### Minimum direct gap, heat capacity at 300 K, c-axis thermal expansion coefficient at 300 K and elastic constant C33 of crystals of space group P-3m1

Below are minimum direct gap, heat capacity at 300 K, c-axis thermal expansion coefficient at 300 K and elastic constant C33 for 9 crystals of space group P-3m1. All values come from PBEsol calculations run in Quantum ESPRESSO 7.5.

```
crystal   minimum direct gap (eV)  isobaric heat capacity at 300 K (J/(K·mol of atoms))  c-axis thermal expansion coefficient at 300 K (×10⁻⁶/K)  C33 (GPa)
SrMg2Sb2                     1.54                                                 24.15                                                     17.6         68
CaMg2Sb2                     1.38                                                 24.03                                                     18.2         70
BaCd2As2                     0.24                                                 24.70                                                     18.7         86
CaCd2P2                      0.85                                                 23.82                                                     20.4         98
BaCd2P2                      0.79                                                 24.02                                                     17.0        100
La2SO2                       3.15                                                 22.26                                                     10.1        168
Y2O3                         4.56                                                 20.60                                                     14.1        182
SiGe                         0.61                                                 21.65                                                      4.3        185
Al2GaN3                      3.92                                                 17.77                                                      8.3        617
```

Crystals with higher elastic constants C33 mostly have lower heat capacities at 300 K. Compare BaCd2As2 and SrMg2Sb2. With 86 GPa, the elastic constant C33 of BaCd2As2 is higher than the 68 GPa of SrMg2Sb2, yet its heat capacity at 300 K, 24.70 J/(K·mol of atoms), is higher than 24.15 J/(K·mol of atoms).

BaCd2As2 has the highest heat capacity at 300 K in the table (24.70 J/(K·mol of atoms)), and Al2GaN3 has the lowest heat capacity at 300 K (17.77 J/(K·mol of atoms)). The mean heat capacity at 300 K is 24.18 J/(K·mol of atoms) among the 3 crystals that contain cadmium and 21.74 J/(K·mol of atoms) among the others.